**The maximum gap near the Fermi level and change in volume per atom of antimony-doped crystals**

The table below lists the maximum gap near the Fermi level and change in volume per atom of 8 antimony-doped crystals, all calculated with PBE+D3(BJ) in VASP.

\begin{tabular}{lrrrr}
\hline
crystal & crystal structure & defect & max. gap near the Fermi level (eV) & change in volume (\%) \\
\hline
MoTeSe & P6\_3mc & Sb-doped, +1\% biaxial strain in the (0001) plane, cell of 24 atoms & 0.202 & -1.1 \\
Se5S & C2 & Sb-doped, cell of 36 atoms & 0.410 & -0.7 \\
Mo4Se7S & P3m1 & Sb-doped, cell of 36 atoms & 0.539 & 0.5 \\
As4P3Cl3 & Pc & Sb-doped, cell of 40 atoms & 0.591 & 0.6 \\
W2Mo2SeS7 & Cm & Sb-doped, cell of 24 atoms & 0.354 & 1.9 \\
Hg2SiO4 & Fddd & Sb-doped, cell of 28 atoms & 0.638 & 2.9 \\
SiSeS & P3m1 & Sb-doped, cell of 27 atoms & 0.295 & 3.7 \\
WS2 & P6\_3/mmc & Sb-doped, cell of 24 atoms & 0.314 & 4.0 \\
\hline
\end{tabular}

In this table, the maximum gap near the Fermi level and the change in volume per atom show no clear relation to each other. If we split the table, the 5 crystals that contain selenium come to a mean maximum gap near the Fermi level of 0.360 eV, against 0.514 eV for all others. No crystal here goes above the maximum gap near the Fermi level of Sb-doped Hg2SiO4, which is 0.638 eV, or below that of Sb-doped MoTeSe, which is 0.202 eV.